### The density, lattice parameter c, band gap and formation energy of crystals of space group R-3c that contain oxygen

Below are calculated values for 18 crystals of space group R-3c that contain oxygen. The table gives the density, lattice parameter c, band gap and formation energy, computed with r2SCAN in the unnamed code.

| crystal | density (g/cm³) | c (Å) | band gap (eV) | formation energy (eV/atom) |
|---|---|---|---|---|
| Gd2O3 | 7.868 | 15.23 | 4.2 | -3.671 |
| LaInO3 | 7.118 | 14.05 | 3.6 | -2.759 |
| La2O3 | 6.138 | 15.63 | 4.2 | -3.635 |
| TiBiO3 | 8.403 | 12.73 | 0.0 | -2.173 |
| ScBiO3 | 7.652 | 13.78 | 2.3 | -2.464 |
| Zr3O | 6.686 | 15.58 | 0.0 | -1.531 |
| ScBO3 | 3.441 | 15.30 | 4.8 | -3.280 |
| BaSnO3 | 7.160 | 14.31 | 1.6 | -2.464 |
| LiNbO3 | 4.622 | 13.69 | 3.0 | -2.766 |
| TaHO3 | 8.565 | 14.30 | 2.9 | -2.179 |
| GaInO3 | 7.202 | 13.17 | 2.1 | -1.846 |
| LiWO3 | 7.624 | 13.52 | 0.0 | -2.275 |
| SeO3 | 5.535 | 12.22 | 1.2 | -0.185 |
| ScMnO3 | 4.694 | 12.88 | 0.0 | -2.818 |
| LaAlO3 | 6.514 | 13.11 | 4.4 | -3.620 |
| LuAlO3 | 8.411 | 12.52 | 6.0 | -3.560 |
| Zr3O2 | 7.061 | 15.86 | 0.0 | -2.299 |
| LaGaO3 | 7.229 | 13.35 | 4.4 | -2.966 |

The lattice parameter c ranges from 12.22 Å for SeO3 to 15.86 Å for Zr3O2. The data give no clear trend between the formation energy and the lattice parameter c. Only one element differs along LaAlO3 13.11 Å, LaGaO3 13.35 Å, LaInO3 14.05 Å, each time one row further down the group. Each step raises the lattice parameter c.